The densities of states near the Fermi level of crystals that contain silicon

For this report I calculated the densities of states near the Fermi level of 15 crystals that contain silicon with PBE, using SIESTA, and the results are collected in the table. The crystal structures used here had already been relaxed with LDA. I added the mean atomic mass for comparison. It is taken from the formula and is not an output of the calculations.

| crystal | structure | mean atomic mass (u) | DOS within 0.2 eV of the Fermi level (states/eV per atom) |
|---|---|---|---|
| PdPtSi2 | Pmn2_1 | 89.42 | 0.23 |
| NbNiSi | half-Heusler | 59.89 | 0.91 |
| SiC | NiAs type | 20.05 | 0.11 |
| Si2GeSnC2 | P3m1 | 45.26 | 0.13 |
| NiMoSi | half-Heusler | 60.91 | 1.17 |
| La2Mn3AuSi4 | P-4m2 | 75.19 | 0.64 |
| ZrNb3Si4 | Pmm2 | 60.29 | 0.48 |
| NiPtSi2 | Pmn2_1 | 77.49 | 0.27 |
| Ni2AuPtSi2 | P3m1 | 94.27 | 0.35 |
| ZrTi3Si4 | Pmm2 | 43.40 | 0.45 |
| CoNi2Si6 | Immm | 38.31 | 0.14 |
| TaNiSi | half-Heusler | 89.24 | 0.70 |
| ZrTa3Si4 | Pmm2 | 93.30 | 0.43 |
| NiPtSiGe | Pmn2_1 | 88.62 | 0.26 |
| ZrTiSiGe | Pmm2 | 59.95 | 0.40 |

Comparing the density of states near the Fermi level with the mean atomic mass, I did not see a consistent pattern in these crystals. I found the highest density of states near the Fermi level for NiMoSi, at 1.17 states/eV per atom, while the lowest belongs to SiC, at 0.11 states/eV per atom.